# Films with (101) faces that contain palladium: work function and mean nearest-neighbour distance

The table lists work function and mean nearest-neighbour distance for 6 films with (101) faces that contain palladium. All values were obtained from LDA calculations in SIESTA 5.4.2.

```
crystal       crystal structure                    film  work function (eV)  mean nearest-neighbour distance (Å)
ZnAuPd2(101)                  –  9 Å, Au at the surface               5.559                                2.541
PdSi(101)                P4/nmm                  11.3 Å               4.833                                2.423
ZnPd(101)                     –  9 Å, Zn at the surface               4.762                                2.534
ZnHgPd2(101)                  –  9 Å, Hg at the surface               4.607                                2.562
PdPb2(101)               I4/mcm                   6.7 Å               4.079                                2.781
MgZnPd2(101)                  –  9 Å, Mg at the surface               4.002                                2.558
```

Crystals with a larger mean nearest-neighbour distance tend to have a smaller work function. This does not hold for ZnAuPd2(101) and PdSi(101): ZnAuPd2(101) has the larger mean nearest-neighbour distance (2.541 Å against 2.423 Å), but its work function is larger (5.559 eV against 4.833 eV). Mean nearest-neighbour distances range from 2.423 Å for PdSi(101) to 2.781 Å for PdPb2(101).